Included here are 8 crystals that contain niobium, each with its elastic constant C44 and Poisson's ratio. The calculations were carried out in UPET at the PET-MAD-S 1.6 level.

```
crystal           C44 (GPa)  Poisson's ratio
NbCu2Pt (P4/mmm)         48           0.4126
K6NbAsSe8 (R3)            9           0.3397
Nb2MoCN2 (P3m1)         183           0.2150
TaNbC (P31m)            119           0.3081
TaNbSi2 (R-3m)          123           0.3138
HfNbSi (P3m1)            76           0.3402
HfNbW4C6 (P3m1)         176           0.2960
Nb4Si2CN (P-3m1)        181           0.2840
```

As a rule, though not without exception, a higher elastic constant C44 is accompanied by a lower Poisson's ratio in this set. The trend does not hold for NbCu2Pt and K6NbAsSe8. Although NbCu2Pt has the higher elastic constant C44 of the two (48 GPa versus 9 GPa), its Poisson's ratio of 0.4126 is higher than that of K6NbAsSe8 (0.3397). At 0.4126, the Poisson's ratio of NbCu2Pt is the highest in the table, whereas that of Nb2MoCN2, at 0.2150, is the lowest. The 4 crystals that contain carbon have a mean Poisson's ratio of 0.2758. For the remaining entries the mean is 0.3516. Whether each of these crystals can be made is not shown by the calculations, and some of them exist only on paper.